### Minimum direct gap, electron affinity and ionisation energy of sheets that contain selenium

This covers 8 sheets that contain selenium. For each one the table gives minimum direct gap, electron affinity and ionisation energy, calculated with rVV10 in the unnamed code.

```
crystal             form  minimum direct gap (eV)  electron affinity (eV)  ionisation energy (eV)
MgPSe3          2 layers                     1.92                     4.1                     6.0
Sc2TeSe2        3 layers                     1.35                     4.8                     5.8
Hf2TiSe4S2      2 layers                     0.21                     5.5                     5.7
PtSnSe4         2 layers                     0.95                     4.9                     5.6
Sc4Te5Se    single layer                     0.42                     4.9                     5.4
WSe2            2 layers                     1.47                     3.8                     5.1
Sn3Se3S         2 layers                     0.40                     4.8                     5.0
GeSe            2 layers                     1.08                     3.7                     4.8
```

Electron affinity and minimum direct gap tend to go opposite ways. Where the electron affinity is larger, the minimum direct gap is usually smaller. Compare MgPSe3 with GeSe. MgPSe3 has a larger electron affinity (4.1 eV against 3.7 eV). Its minimum direct gap, though, is larger: 1.92 eV against 1.08 eV. The largest minimum direct gap in the table belongs to MgPSe3 (1.92 eV). The smallest belongs to Hf2TiSe4S2 (0.21 eV).